Below are the mean nearest-neighbour distance and density of 14 crystals that contain phosphorus, as calculated using PET-MAD-S 1.6 in UPET. The mean atomic mass is derived from the formula, not from the calculations.

| crystal | structure | mean atomic mass (u) | mean nearest-neighbour distance (Å) | density (g/cm³) |
|---|---|---|---|---|
| YPt2SnP | P4/nmm | 126 | 2.648 | 10.680 |
| Ca3Hg3AsP2 | P-62m | 95 | 2.919 | 6.899 |
| In3AsP2 | C222_1 | 80 | 2.572 | 5.009 |
| SrSbP | P4/nmm | 80 | 2.647 | 4.598 |
| Ga2InP3 | Cmc2_1 | 58 | 2.387 | 4.372 |
| AlGa4P5 | I-4 | 46 | 2.361 | 3.770 |
| AlGa3P4 | P-43m | 45 | 2.362 | 3.679 |
| Fe2SiP | Pmc2_1 | 43 | 2.239 | 6.436 |
| Ti2P4Se | P-6m2 | 43 | 2.359 | 3.112 |
| Zn2PH | P-6m2 | 41 | 2.307 | 4.211 |
| ScP2S4Cl | P4/mmm | 34 | 2.385 | 2.428 |
| K2Be2AsP | P-6m2 | 34 | 2.587 | 2.580 |
| Al2BAsP2 | P3m1 | 34 | 2.190 | 3.046 |
| PO2 | fluorite | 21 | 2.039 | 4.007 |

The mean nearest-neighbour distance ranges from 2.039 Å for PO2 to 2.919 Å for Ca3Hg3AsP2. On the whole, crystals with a higher mean atomic mass also have a larger mean nearest-neighbour distance. This does not hold for every pair. AlGa4P5 has the higher mean atomic mass (46 u against 34 u for K2Be2AsP), yet its mean nearest-neighbour distance is smaller: 2.361 Å against 2.587 Å.